In this table you will find 7 crystals of space group P-6m2. I computed their formation energy and volume per atom with PBE+D4, running VASP. One column differs from the others: the mean atomic mass is given by the formula, not by the calculations.

```
crystal     mean atomic mass (u)  formation energy (eV/atom)  volume per atom (Å³)
ZnSiN2                        30                      0.2973                11.485
Al2SeS                        41                     -0.7815                22.840
AlGaIn2O6                     42                     -2.1012                11.388
AlGaIn2S6                     52                     -0.7302                20.724
Ga2SeS                        63                     -0.6223                22.508
AlGaIn2Se6                    80                     -0.4577                24.471
In2SeS                        85                     -0.5309                27.598
```

At one end of the range in volume per atom stands In2SeS with 27.598 Å³, at the other AlGaIn2O6 with 11.388 Å³. Where the mean atomic mass is higher, the volume per atom is mostly larger as well. I would point to AlGaIn2S6 and Al2SeS as a case that goes against this. Although AlGaIn2S6 has the higher mean atomic mass (52 u, compared with 41 u), its volume per atom (20.724 Å³) is smaller than that of Al2SeS (22.840 Å³). Among the 4 crystals that contain selenium, the volume per atom averages 24.354 Å³. Among the others it averages 14.532 Å³. Down the group, the volume per atom goes up without a break: AlGaIn2O6 11.388 Å³, AlGaIn2S6 20.724 Å³, AlGaIn2Se6 24.471 Å³.